# Calculated densities of states near the Fermi level of crystals that contain nitrogen

Calculations with revTPSS, performed in VASP 6.6.1, provide the densities of states near the Fermi level of the 11 crystals that contain nitrogen gathered in the following table. The crystal structures entering these calculations had been relaxed with r2SCAN in a prior step. The mean atomic mass simply reflects the formula of each crystal and is not a calculated result. It should be kept in mind that such calculations say nothing about whether every one of these crystals can be synthesised. Some are known only on paper.

\begin{tabular}{lrr}
\hline
crystal & mean atomic mass (u) & DOS within 0.2 eV of the Fermi level (states/eV per atom) \\
\hline
NbMo2N3 (P-6) & 54.47 & 0.799 \\
W4N3 (I4/mmm) & 111.05 & 0.717 \\
W4MoN5 (P-6m2) & 90.13 & 0.530 \\
TiNbCN (P4mm) & 41.70 & 0.412 \\
Nb4CN3 (Cmmm) & 53.21 & 0.385 \\
NbMoN2 (P3m1) & 54.22 & 0.322 \\
Hf3GaN2 (Immm) & 105.53 & 0.281 \\
ZrHfN2 (P-6m2) & 74.43 & 0.269 \\
GaInSbN (P3m1) & 80.08 & 0.195 \\
Ga5Sb4N (Imm2) & 84.97 & 0.082 \\
B4Sb2PN (R3m) & 41.47 & 0.069 \\
\hline
\end{tabular}

Knowing the mean atomic mass of a crystal in this set says little about its density of states near the Fermi level. The density of states near the Fermi level ranges from 0.069 states/eV per atom for B4Sb2PN to 0.799 states/eV per atom for NbMo2N3.